## Table: mean nearest-neighbour distance and surface energy for films with (001) faces

For 15 films with (001) faces, the mean nearest-neighbour distance and surface energy were computed with PET-MAD-S 1.6 in UPET 0.3.1. The table shows them.

```
crystal	crystal structure	film	mean nearest-neighbour distance (Å)	surface energy (J/m²)
TaB(001)	Cmcm	6.3 Å	2.06	3.71
Rh(001)	fcc	23.0 Å	2.67	2.61
CaF2(001)	Pnma	7.0 Å	2.24	0.62
TiN(001)	rock salt	12.8 Å	2.07	1.31
NbC(001)	rock salt	11.1 Å	2.16	1.45
HfC(001)	rock salt	7.0 Å	2.27	1.87
CaBi2(001)	Cmcm	4.5 Å	3.08	0.49
SnTe(001)	rock salt	12.6 Å	2.95	0.16
PtRu2(001)	Immm	4.1 Å	2.48	3.07
ZrC(001)	rock salt	11.8 Å	2.31	1.82
NaTl(001)	Fd-3m	11.2 Å	3.25	0.43
PbS(001)	rock salt	14.8 Å	2.84	0.26
CsReN2F2(001)	C2/c	6.1 Å	2.00	0.15
Al9Ir2(001)	P2_1/c	8.7 Å	2.49	1.79
WPbS4(001)	I4_1/a	15.5 Å	2.31	0.12
```

The mean nearest-neighbour distance is largest for NaTl(001) (3.25 Å) and smallest for CsReN2F2(001) (2.00 Å). I see no clear link between the surface energy and the mean nearest-neighbour distance here.